The table below lists the elastic constant C33, shear modulus, bulk modulus and mean nearest-neighbour distance of 10 crystals of space group P3m1, calculated with PET-MAD-S 1.6 in UPET 0.3.1.

| crystal | C33 (GPa) | shear modulus (GPa) | bulk modulus (GPa) | mean nearest-neighbour distance (Å) |
|---|---|---|---|---|
| GaInBiP | 93 | 17 | 44.93 | 2.6012 |
| Al3Sb2As | 114 | 31 | 55.30 | 2.5696 |
| Al4Sb2AsP | 132 | 34 | 60.91 | 2.5067 |
| Mg2TeS | 73 | 17 | 43.93 | 2.5592 |
| Ta2VCN2 | 747 | 211 | 282.13 | 2.1673 |
| Be2Cd2HgSe5 | 127 | 19 | 52.80 | 2.4274 |
| Y2ScAlGa4N8 | 289 | 35 | 151.30 | 1.9853 |
| LiCuIBr | 42 | 7 | 30.04 | 2.5255 |
| TiTa5Al2C4 | 248 | 111 | 165.58 | 2.2831 |
| AlGa4In3As8 | 134 | 34 | 60.24 | 2.4856 |

- As a rule, though not without exceptions, a higher elastic constant C33 is accompanied by a smaller mean nearest-neighbour distance.
- A counterexample is provided by GaInBiP and LiCuIBr. The former has the higher elastic constant C33, 93 GPa as opposed to 42 GPa, but the larger mean nearest-neighbour distance, 2.6012 Å as opposed to 2.5255 Å.
- The mean nearest-neighbour distance ranges from 1.9853 Å for Y2ScAlGa4N8 to 2.6012 Å for GaInBiP.